Computed densities of states near the Fermi level for crystals that contain lead

Calculations with revPBE, carried out in GPAW, provided the densities of states near the Fermi level of the 13 crystals that contain lead given in the table. The crystal structures were relaxed beforehand with PBEsol. The mean atomic mass is given for reference and is derived from the chemical formula alone.

| crystal | structure | DOS within 0.2 eV of the Fermi level (states/eV per atom) | mean atomic mass (u) |
|---|---|---|---|
| SnPb7 | P3m1 | 0.26 | 196 |
| BaZrPb6 | P4/mmm | 0.69 | 184 |
| IrRuGePb | P4mm | 0.57 | 143 |
| HfSnPbC | P3m1 | 0.56 | 129 |
| SiSnPb | P3m1 | 0.26 | 118 |
| CaZrPd2Pb | Cmmm | 0.51 | 110 |
| GeSnPbC | P3m1 | 0.32 | 103 |
| NbPb2BiO6 | P4/mmm | 0.22 | 81 |
| Li2TiPbSe4 | Pmm2 | 0.22 | 73 |
| ZrNbPb2O6 | Fm-3m | 0.34 | 69 |
| TiRuPb2O6 | P4/mmm | 0.38 | 66 |
| Fe4Si3Pb | R3 | 0.82 | 64 |
| BaFe2PbO6 | P4/mmm | 0.23 | 55 |

Among the crystals in the table, 4 contain oxygen. Their mean density of states near the Fermi level is 0.29 states/eV per atom, while that of the others is 0.47 states/eV per atom. Within this set, the densities of states near the Fermi level and mean atomic masses show no evident correlation.